Results for crystals with the cubic perovskite structure that contain oxygen, band gap and elastic constant C44

Here are calculated values for 7 crystals with the cubic perovskite structure that contain oxygen, covering band gap and elastic constant C44, obtained with vdW-DF using SIESTA 5.4.2.

| crystal | band gap (eV) | C44 (GPa) |
|---|---|---|
| HfPbO3 | 2.427 | 75.99 |
| PbZrO3 | 2.345 | 64.87 |
| PbTiO3 | 1.738 | 101.39 |
| TaCdO3 | 0.000 | 36.32 |
| MgTaO3 | 0.000 | 13.11 |
| TaZnO3 | 0.000 | 35.64 |
| TaHgO3 | 0.000 | 47.33 |

The elastic constant C44 is highest for PbTiO3, at 101.39 GPa, and lowest for MgTaO3, at 13.11 GPa. As a rough rule in this table, the band gap is larger for crystals whose elastic constant C44 is higher, although not every pair follows it. This does not hold for PbTiO3 and HfPbO3: the elastic constant C44 of PbTiO3 is higher (101.39 GPa compared with 75.99 GPa), but its band gap is smaller, 1.738 eV against 2.427 eV. The 3 crystals that contain lead have a mean elastic constant C44 of 80.75 GPa, against 33.10 GPa for the rest. The elastic constant C44 increases monotonically through TaZnO3 35.64 GPa, TaCdO3 36.32 GPa, TaHgO3 47.33 GPa, which differ only by one element moving down its group.